Data for crystals that contain oxygen: calculated density and formation energy

We calculated the density and formation energy of 10 crystals that contain oxygen with PBE+D3. The calculations were run in CP2K, and the results are collected in the table below.

| crystal | density (g/cm³) | formation energy (eV/atom) |
|---|---|---|
| Ba3Zn3AsPTeO14 (P3) | 4.993 | -1.992 |
| P4S3O3 (C2) | 2.302 | -0.768 |
| SiGeO4 (Pmmm) | 5.134 | -2.066 |
| NaInCu2O4 (Amm2) | 5.655 | -0.922 |
| Sr3GeO (Pm-3m) | 4.474 | -1.456 |
| PbGeO3 (R32) | 8.005 | -1.175 |
| MgZnSn2O6 (R3) | 5.933 | -1.728 |
| HgGeO3 (R32) | 8.690 | -0.938 |
| GeO2 (P4_2/nmc) | 4.854 | -1.424 |
| TeO2 (P4_32_12) | 5.837 | -0.823 |

For these crystals the density and the formation energy appear unrelated, at least in any way that is clear from the table. Of the crystals listed, HgGeO3 has the highest density, at 8.690 g/cm³, and P4S3O3 has the lowest density, at 2.302 g/cm³.